Results for crystals of four elements: volume per atom and transverse speed of sound

For each of 7 crystals of four elements, the table gives the volume per atom and transverse speed of sound as calculated with PET-OMat-S in UPET.

```
crystal      structure  volume per atom (Å³)  transverse speed of sound (km/s)
Li4Ag2BiSb       P-4m2                19.231                             1.414
CdPbAsP             Cc                29.485                             1.805
Zr2Hf2C3N         R-3m                12.612                             4.139
Al2GaInN4        P-42m                12.142                             4.388
CuPtSeO            R3m                14.673                             1.915
Cd5HgSe4S2        P3m1                28.776                             1.677
Mg2BeCd2Te5        R3m                32.829                             1.713
```

Where the volume per atom is larger, the transverse speed of sound is mostly lower. An exception to this is CdPbAsP. Its volume per atom (29.485 Å³) is larger than that of Li4Ag2BiSb (19.231 Å³), yet its transverse speed of sound (1.805 km/s) is higher than the 1.414 km/s of Li4Ag2BiSb. I split the table into the 3 crystals that contain cadmium and the others. The mean transverse speed of sound is 1.732 km/s in the first group and 2.964 km/s in the second.